Below are the lattice parameter a, Fermi velocity and density of states near the Fermi level of 6 crystals of space group Imm2. All values were calculated with RPBE in SIESTA 5.4.2.

| crystal | a (Å) | mean Fermi velocity (×10⁵ m/s) | DOS within 0.2 eV of the Fermi level (states/eV per atom) |
|---|---|---|---|
| VWN2 | 2.845 | 3.7 | 0.5 |
| NbWMo2 | 3.214 | 7.3 | 0.5 |
| TaNbC2 | 3.072 | 3.1 | 0.9 |
| TaNbP2 | 3.343 | 3.5 | 0.2 |
| VMoN2 | 2.837 | 3.8 | 0.5 |
| TiNbMo2 | 3.215 | 4.1 | 0.9 |

The Fermi velocity ranges from 3.1 ×10⁵ m/s for TaNbC2 to 7.3 ×10⁵ m/s for NbWMo2. For these crystals, knowing the Fermi velocity says little about the density of states near the Fermi level. The 3 crystals that contain molybdenum have a mean Fermi velocity of 5.1 ×10⁵ m/s, while the others have one of 3.4 ×10⁵ m/s.